A table of ionisation energy and band gap for single layers

Here we look at 12 single layers. For each one, PBE calculations in GPAW 26.7.0 gave the ionisation energy and band gap shown in the table. The structures used here come from an earlier relaxation with rev-vdW-DF2, a different method.

| crystal | ionisation energy (eV) | band gap (eV) |
|---|---|---|
| BP | 5.02 | 0.940 |
| WS2 | 5.69 | 1.942 |
| MoO3 | 8.45 | 1.631 |
| WMoTe4 | 4.77 | 1.109 |
| CoCl2 | 6.15 | 0.306 |
| SnSb2Te4 | 4.90 | 0.654 |
| CrBr3 | 6.24 | 1.618 |
| BN | 5.75 | 4.590 |
| GeBi2Te4 | 4.97 | 1.080 |
| SnSe | 4.28 | 0.937 |
| MoSe2 | 5.30 | 1.494 |
| FeBr3 | 6.41 | 0.184 |

There is no clear tendency between ionisation energy and band gap among these crystals.